Using UPET with PET-MAD-S 1.6, we obtained the lattice parameter c, maximum zone-centre phonon frequency without LO shift and minimum optical phonon frequency of 9 crystals of space group Pnnm, listed below. Unlike the other columns, the mean atomic mass follows from the composition.

```
crystal   c (Å)  max. phonon at Γ, no LO shift (cm⁻¹)  mean atomic mass (u)  min. optical phonon at Γ (cm⁻¹)
WMoN2    2.8352                                632.31                    77                           -233.2
TiMoN2   2.8973                                541.28                    43                           -161.6
OsP2     2.9253                                543.56                    84                            142.6
ZrMoN2   3.0333                                582.09                    54                             63.4
OsAs2    3.0628                                319.54                   113                            126.7
OsSb2    3.2471                                227.16                   145                             94.6
Bi2SO2   3.8465                                536.24                    96                             15.4
NiSb2    3.8849                                237.61                   101                             83.7
RuTe2    4.0498                                223.21                   119                            104.6
```

Crystals with a larger lattice parameter c tend to have a lower maximum zone-centre phonon frequency without LO shift. ZrMoN2 and TiMoN2 go against this trend: ZrMoN2 has the larger lattice parameter c of the two (3.0333 Å against 2.8973 Å), yet its maximum zone-centre phonon frequency without LO shift is higher (582.09 cm⁻¹ against 541.28 cm⁻¹).

Negative entries in the table of phonon frequencies stand for imaginary frequencies. Where they occur, the structure is not stable in the form considered.